This table holds electron affinity, band gap and ionisation energy for 9 films that contain germanium. The values come from HSE06 calculations in VASP. Crystal structures come from a prior relaxation with PBEsol.

\begin{tabular}{lrrrrr}
\hline
crystal & crystal structure & film & electron affinity (eV) & band gap (eV) & ionisation energy (eV) \\
\hline
ZrGeO4(001) & I4\_1/a & 10.5 Å & 3.0 & 5.694 & 8.73 \\
Si5Ge(100) & Imm2 & 5.8 Å, H-capped & 3.0 & 2.224 & 5.27 \\
SiGe(110) & zinc blende & 7.9 Å, H-capped & 3.1 & 1.900 & 4.99 \\
SiGe3H(010) & – & 13 Å, H-capped, H at the surface & 3.6 & 1.064 & 4.66 \\
GePbSeS(100) & Pmn2\_1 & 8.0 Å & 3.6 & 1.417 & 5.04 \\
Sc2GeTe4(100) & I-4m2 & 8.7 Å & 3.8 & 1.085 & 4.90 \\
Cs2GeCl6(111) & Fm-3m & 17.7 Å & 3.9 & 3.634 & 7.54 \\
Ge2Pb3Te5(11-20) & – & 11 Å, Ge at the surface & 4.4 & 0.368 & 4.79 \\
GeO2(100) & rutile & 6.6 Å & 5.8 & 3.933 & 9.70 \\
\hline
\end{tabular}

As a rule, a larger band gap goes with a higher ionisation energy in this table. ZrGeO4(001) runs against this: its band gap is larger than that of GeO2(100) (5.694 eV against 3.933 eV), but its ionisation energy is lower (8.73 eV against 9.70 eV).